Below, the ionisation energy, minimum direct gap and electron affinity of 7 films that contain gallium are shown. These values were obtained from r2SCAN calculations in VASP 6.6.1.

| crystal | crystal structure | film | ionisation energy (eV) | minimum direct gap (eV) | electron affinity (eV) |
|---|---|---|---|---|---|
| Ga2O3(0001) | R-3c | 11.2 Å | 7.0 | 3.48 | 3.5 |
| AlGa2In2P5(010) | Cm | 4.0 Å | 5.8 | 2.36 | 3.6 |
| AlGa4As5(100) | Imm2 | 8.1 Å | 5.3 | 1.36 | 3.9 |
| AlGa4Sb2As3(11-20) | R3m | 8.3 Å | 5.1 | 1.41 | 4.0 |
| GaInAsN(11-20) | R3m | 7.2 Å | 4.8 | 0.50 | 4.5 |
| ScGaCu2O4(11-20) | P-3m1 | 4.6 Å | 4.3 | 1.16 | 3.3 |
| Y2GaInN4(11-20) | R-3m | 5.0 Å | 3.5 | 0.26 | 3.2 |

At the top of the range in minimum direct gap stands Ga2O3(0001), with 3.48 eV. At the bottom stands Y2GaInN4(11-20), with 0.26 eV. When the crystals are compared, a larger minimum direct gap is usually matched by a higher ionisation energy. One exception is AlGa4Sb2As3(11-20) compared with AlGa4As5(100): AlGa4Sb2As3(11-20) has the larger minimum direct gap of the two (1.41 eV against 1.36 eV), yet its ionisation energy is lower (5.1 eV against 5.3 eV).